### Crystals of space group Im-3m: calculated volume per atom and Poisson's ratio

This table gives volume per atom and Poisson's ratio for 8 crystals of space group Im-3m. The values are not measured. They were calculated with PET-OMat-S, using UPET 0.3.1.

| crystal | volume per atom (Å³) | Poisson's ratio |
|---|---|---|
| HfGa4 | 24.261 | 0.3284 |
| Se3S | 21.308 | 0.4438 |
| Li3MgAg4 | 16.864 | 0.3723 |
| Hf4Co3Ni | 15.739 | 0.3591 |
| CoW7 | 15.617 | 0.3064 |
| MnGa4Ir3 | 13.886 | 0.3366 |
| InNi4Ge3 | 13.770 | 0.4483 |
| Al4Co3Ni | 11.723 | 0.2982 |

The volume per atom does not follow the Poisson's ratio in any clear way for these crystals. Split the table in two groups. The 3 crystals that contain cobalt have a mean Poisson's ratio of 0.3212, and all others have a mean of 0.3859. Although Se3S and InNi4Ge3 are almost equal in Poisson's ratio (0.4438, 0.4483), they differ clearly in volume per atom (21.308 Å³, 13.770 Å³).